Table of volume per atom, density and maximum zone-centre phonon frequency without LO shift for crystals of four elements

Below are the volume per atom, density and maximum zone-centre phonon frequency without LO shift of 8 crystals of four elements. All values come from PET-OMAD-S calculations run in UPET 0.3.1.

\begin{tabular}{lrrrr}
\hline
crystal & structure & volume per atom (Å³) & density (g/cm³) & max. phonon at Γ, no LO shift (cm⁻¹) \\
\hline
LiY3Mg3Ag2 & Amm2 & 23.420 & 4.430 & 322 \\
ZnCdHgS3 & Imm2 & 22.923 & 5.730 & 295 \\
GaIn2BAs4 & I-4 & 22.354 & 5.663 & 561 \\
KLiH2S2 & P-4m2 & 19.495 & 1.592 & 2536 \\
TiTaSiGe & Pmmm & 15.529 & 8.809 & 372 \\
WMoSiC & Pmm2 & 12.702 & 10.454 & 575 \\
AlGa4SbN6 & P3m1 & 12.135 & 5.835 & 730 \\
Al2BAsN2 & I-4m2 & 11.749 & 3.950 & 886 \\
\hline
\end{tabular}

On the whole, the volume per atom goes down as the maximum zone-centre phonon frequency without LO shift goes up: where the maximum zone-centre phonon frequency without LO shift is higher, the volume per atom is mostly smaller. The trend does not hold for KLiH2S2 and WMoSiC. The maximum zone-centre phonon frequency without LO shift is 2536 cm⁻¹ for KLiH2S2 and 575 cm⁻¹ for WMoSiC, while the volume per atom is 19.495 Å³ for KLiH2S2, which is larger than the 12.702 Å³ of WMoSiC.